### Volume per atom and band gap calculated for crystals of space group C2/m

Calculated values of the volume per atom and band gap are reported for 13 crystals of space group C2/m. The unnamed code was used throughout, with r2SCAN as the method.

| crystal | volume per atom (Å³) | band gap (eV) |
|---|---|---|
| Sr4NbSbS8 | 26.19 | 0.000 |
| Ag2Au3Sn | 18.51 | 0.000 |
| TiTa4Mo | 17.42 | 0.000 |
| NbW4Mo | 16.14 | 0.000 |
| WMo2 | 15.73 | 0.000 |
| Ce3ZrO8 | 12.78 | 2.212 |
| LuYSc8Ga2N12 | 11.60 | 0.542 |
| Nb3WO8 | 11.58 | 0.000 |
| AlGaW2B2 | 11.55 | 0.000 |
| Li2V2MnFeO8 | 10.96 | 0.611 |
| ZrTiN2 | 10.87 | 0.000 |
| HfMo2N3 | 10.60 | 0.000 |
| Co3Pd2PtO6 | 10.23 | 0.000 |

The volume per atom ranges from 10.23 Å³ for Co3Pd2PtO6 to 26.19 Å³ for Sr4NbSbS8. The band gap does not vary in any systematic way with the volume per atom for these crystals. A mean volume per atom of 17.97 Å³ is obtained for the 3 crystals that contain niobium, and one of 13.03 Å³ for the remaining crystals.